For 7 crystals that contain iron I computed volumes per atom at the PBE+U level in VASP. The table gives the values. The mean atomic mass is not a result of the calculations. It follows directly from the formula.

| crystal | mean atomic mass (u) | volume per atom (Å³) |
|---|---|---|
| Fe2AgBiO4 (P4/nmm) | 61.57 | 16.4 |
| HfTlFeF7 (Cmcm) | 57.17 | 15.4 |
| FeCuAgO2 (Pnma) | 51.85 | 13.4 |
| Mn2Fe2Sb2O9 (P2_1/c) | 40.61 | 14.2 |
| FeNi3Ge2O8 (P2_1/c) | 36.08 | 11.2 |
| FeCo2As2O9 (I4cm) | 33.40 | 14.8 |
| LiFeF4 (P2_1/c) | 23.13 | 11.5 |

I find the largest volume per atom for Fe2AgBiO4 (16.4 Å³) and the smallest for FeNi3Ge2O8 (11.2 Å³). On the whole, a larger volume per atom goes with a higher mean atomic mass in this table. This does not hold for FeCo2As2O9 and FeCuAgO2. Although FeCo2As2O9 has the larger volume per atom (14.8 Å³ against 13.4 Å³), its mean atomic mass of 33.40 u is lower than that of FeCuAgO2, 51.85 u.